Calculations with MACE-MPA-0 in MACE have given us the formation energy and mean nearest-neighbour distance of 9 crystals that contain silicon, which are set out in the table below. We list the mean atomic mass only for reference, since it follows from the chemical formula and not from the calculations.

```
crystal        structure  formation energy (eV/atom)  mean nearest-neighbour distance (Å)  mean atomic mass (u)
HfSi2           fluorite                       0.233                                 2.70                 78.22
Si2Ge3SnPbC         Pmm2                       0.312                                 2.24                 76.50
La2NiSiS6         P4/mmm                      −1.097                                 2.45                 55.70
SiGe3                R3m                       0.011                                 2.42                 61.49
Cd4SiGeSn2O12        R-3                      −1.640                                 1.97                 48.99
SiO2            P4_32_12                      −2.982                                 1.62                 20.03
Ta3Si              Pm-3n                      −0.349                                 2.61                142.73
VMnSi2              P2_1                      −0.442                                 2.36                 40.51
Zr3NiSi4              Pm                      −0.661                                 2.49                 55.59
```

- The largest mean nearest-neighbour distance in the table belongs to HfSi2 (2.70 Å), and the smallest to SiO2 (1.62 Å).
- Looking across the table, the mean nearest-neighbour distance and the mean atomic mass mostly move together, so that a larger mean nearest-neighbour distance usually comes with a higher mean atomic mass.
- This tendency does not hold everywhere. Zr3NiSi4 has a larger mean nearest-neighbour distance than Si2Ge3SnPbC (2.49 Å against 2.24 Å), yet its mean atomic mass of 55.59 u is lower than the 76.50 u of Si2Ge3SnPbC.